This record gives calculated gap between filled and empty levels and defect formation energy for 6 point defects in crystals that contain molybdenum. The calculations were run in VASP with rVV10.

<table>
<tr><th>crystal</th><th>crystal structure</th><th>defect</th><th>gap between filled and empty levels (eV)</th><th>defect formation energy (eV)</th></tr>
<tr><td>Mo2TeSeS2</td><td>P3m1</td><td>Se-on-Mo antisite (next to 3 S and 3 Te), cell of 24 atoms</td><td>0.0</td><td>4.11</td></tr>
<tr><td>WMoTeSe3</td><td>Cm</td><td>Mo vacancy (next to 4 Se and 2 Te), cell of 23 atoms</td><td>0.0</td><td>3.62</td></tr>
<tr><td>Mo2Te2SeS</td><td>Cm</td><td>S vacancy (site 2 of 2), cell of 23 atoms</td><td>0.1</td><td>3.32</td></tr>
<tr><td>Mo2TeS3</td><td>P3m1</td><td>S vacancy (site 1 of 3), cell of 23 atoms</td><td>0.0</td><td>3.20</td></tr>
<tr><td>W2MoS6</td><td>Cm</td><td>S vacancy (site 5 of 6), cell of 35 atoms</td><td>0.5</td><td>3.07</td></tr>
<tr><td>W3MoSe8</td><td>Imm2</td><td>Se vacancy (site 4 of 4), cell of 23 atoms</td><td>0.3</td><td>2.81</td></tr>
</table>

The defect formation energy was highest for the Se-on-Mo antisite in Mo2TeSeS2 (4.11 eV) and lowest for the Se vacancy in W3MoSe8 (2.81 eV). As a rule, where the defect formation energy was higher, the gap between filled and empty levels was smaller. The S vacancy in Mo2Te2SeS and the S vacancy in Mo2TeS3 went against this trend. The S vacancy in Mo2Te2SeS had the higher defect formation energy of the two (3.32 eV against 3.20 eV), yet its gap between filled and empty levels was larger: 0.1 eV against 0.0 eV. Of the entries, 3 contain tungsten. Their mean defect formation energy was 3.17 eV, against 3.54 eV for the others.

Each defect was neutral, and the pure elements served as the reservoir for exchanged atoms in the energies.